Here we compare 6 crystals that contain nitrogen in terms of their elastic constant C33, mean nearest-neighbour distance, effective electron mass and density. The values were computed with rVV10, using the unnamed plane-wave code.

| crystal | structure | C33 (GPa) | mean nearest-neighbour distance (Å) | electron mass (mₑ) | density (g/cm³) |
|---|---|---|---|---|---|
| InBPN | P-6m2 | 22.3 | 1.9884 | 0.27 | 3.889 |
| BN | P6_3/mmc | 36.2 | 1.4525 | 0.56 | 2.248 |
| ZnCN2 | R-3m | 376.4 | 1.4775 | 0.63 | 3.973 |
| ZnCdC2N4 | R-3m | 308.5 | 1.5032 | 0.65 | 4.351 |
| B6AsN5 | R32 | 31.6 | 1.5177 | 0.70 | 2.669 |
| B6PN5 | R32 | 32.7 | 1.5043 | 0.71 | 2.182 |

There is a general tendency for the mean nearest-neighbour distance to be smaller where the elastic constant C33 is higher. Compare ZnCN2 with BN. Although ZnCN2 has the higher elastic constant C33 (376.4 GPa versus 36.2 GPa), its mean nearest-neighbour distance of 1.4775 Å is larger than that of BN, which is 1.4525 Å. Of the crystals in the table, ZnCN2 has the highest elastic constant C33, at 376.4 GPa, and InBPN the lowest, at 22.3 GPa.